Density of states near the Fermi level, volume per atom and density across a set of crystals of three elements

In the following table, 10 crystals of three elements are compared by their density of states near the Fermi level, volume per atom and density. These values come from calculations with PBE in VASP 6.6.1. The mean atomic mass in the table is not a result of the calculations. It follows directly from the formula of each crystal.

```
crystal           structure  DOS within 0.2 eV of the Fermi level (states/eV per atom)  volume per atom (Å³)  density (g/cm³)  mean atomic mass (u)
Ta3WC4                 C2/m                                                       0.33                 11.04           14.560                  96.8
V2CdC2                 P4mm                                                       0.60                 15.02            5.269                  47.7
In2Cd3Pt3              Pmm2                                                       0.42                 18.94           12.626                 144.0
CaFe2As2             I4/mmm                                                       0.50                 16.54            6.055                  60.3
SmZnSi               P4/nmm                                                       2.51                 21.02            6.419                  81.3
CaIn2C2                P2/m                                                       0.29                 18.49            5.276                  58.7
Tl2CO                  P3m1                                                       0.23                 19.22            9.435                 109.2
Ta2NbAl6               C222                                                       0.72                 16.93            6.722                  68.5
LaFeTe3    cubic perovskite                                                       1.42                 28.30            6.778                 115.5
ZrHf3N4                C2/m                                                       0.32                 11.78           12.030                  85.3
```

The density ranges from 5.269 g/cm³ for V2CdC2 up to 14.560 g/cm³ for Ta3WC4. The density and the mean atomic mass seem to follow each other: in most cases, a crystal with a higher density also has a higher mean atomic mass. Ta3WC4 and LaFeTe3 go against this tendency. Ta3WC4 has the higher density of the two (14.560 g/cm³ against 6.778 g/cm³), but its mean atomic mass (96.8 u) is lower than that of LaFeTe3 (115.5 u). LaFeTe3 is less dense than Ta3WC4 even though its atoms are heavier on average. This follows from the extra room its atoms take up, 28.30 Å³ per atom against 11.04 Å³, since density is mean atomic mass over volume per atom. Although the density of Ta2NbAl6 (6.722 g/cm³) is almost equal to that of LaFeTe3 (6.778 g/cm³), the mean atomic mass differs clearly: 68.5 u against 115.5 u.